Listed below are the shear modulus, formation energy and band gap of 10 crystals of space group P-43m, as calculated with r2SCAN in the unnamed plane-wave code.

```
crystal      shear modulus (GPa)  formation energy (eV/atom)  band gap (eV)
SnC7                      202.48                       1.352           1.61
Zn3Sb2P4                    5.11                       0.183           0.00
MgBe7C4                   144.54                      -0.095           1.33
FeCu3Se4                   17.60                      -0.293           0.00
FeCu3S4                    23.15                      -0.387           0.00
ZnHg3Se4                   16.17                      -0.390           0.00
Ga3InAs4                   41.14                      -0.420           0.56
Ga3InN4                    92.04                      -0.460           1.37
Al4SbAs3                   41.06                      -0.512           1.11
Zr4Ni3PdSn4                75.04                      -0.779           0.36
```

Of all entries, SnC7 has the highest shear modulus (202.48 GPa) and Zn3Sb2P4 the lowest (5.11 GPa). As a tendency, band gap and shear modulus rise together. Entries with a larger band gap generally show a higher shear modulus. One exception is Al4SbAs3: its band gap is larger than that of Zr4Ni3PdSn4 (1.11 eV against 0.36 eV), yet its shear modulus is lower, at 41.06 GPa against 75.04 GPa.